Results for arsenic-doped crystals: substitution energy, density of states near the Fermi level and distance to the site's neighbours

For 10 arsenic-doped crystals, the substitution energy, density of states near the Fermi level and distance to the site's neighbours were computed at the PBEsol level with the unnamed plane-wave code. The table gives the results.

| crystal | crystal structure | defect | substitution energy (eV) | DOS within 0.4 eV of the Fermi level (states/eV per atom) | mean distance to neighbours (Å) |
|---|---|---|---|---|---|
| HfN | rock salt | As-doped, cell of 54 atoms | 5.331 | 0.29 | 2.45 |
| Bi2TeO2 | I4/mmm | As-doped, cell of 25 atoms | 1.520 | 0.18 | 3.69 |
| NbAl3 | I4/mmm | As-doped, cell of 36 atoms | 1.077 | 0.24 | 2.82 |
| PdPtSi2 | P2_1/m | As-doped, −3% biaxial strain in the (010) plane, cell of 32 atoms | 1.029 | 0.25 | 2.64 |
| Al5Mo | R-3c | As-doped, cell of 48 atoms | 0.912 | 0.29 | 2.80 |
| Ta2Si | I4/mcm | As-doped, cell of 24 atoms | 0.881 | 0.60 | 2.63 |
| Ni2Pd2SiGe3 | Pm | As-doped, cell of 32 atoms | 0.541 | 0.34 | 2.57 |
| ZrTi3Si8 | Amm2 | As-doped, cell of 36 atoms | 0.409 | 0.33 | 2.64 |
| Ti4Co7Ge6 | Im-3m | As-doped, cell of 34 atoms | -0.092 | 0.81 | 2.33 |
| RuO2 | P4_2/mnm | As-doped, cell of 24 atoms | -0.115 | 0.61 | 1.91 |

The distance to the site's neighbours spans from 1.91 Å for As-doped RuO2 to 3.69 Å for As-doped Bi2TeO2. Crystals with a larger distance to the site's neighbours mostly have a lower density of states near the Fermi level. As-doped Ta2Si and As-doped HfN go against this tendency. As-doped Ta2Si has the larger distance to the site's neighbours (2.63 Å against 2.45 Å), yet its density of states near the Fermi level, 0.60 states/eV per atom, is higher than that of As-doped HfN, 0.29 states/eV per atom. For As-doped PdPtSi2 the distance to the site's neighbours is 2.64 Å and the density of states near the Fermi level 0.25 states/eV per atom. For As-doped Ta2Si the values are 2.63 Å and 0.60 states/eV per atom, close in the first and clearly different in the second. All defects are treated as neutral. Their energies refer to exchange of atoms with the pure elements.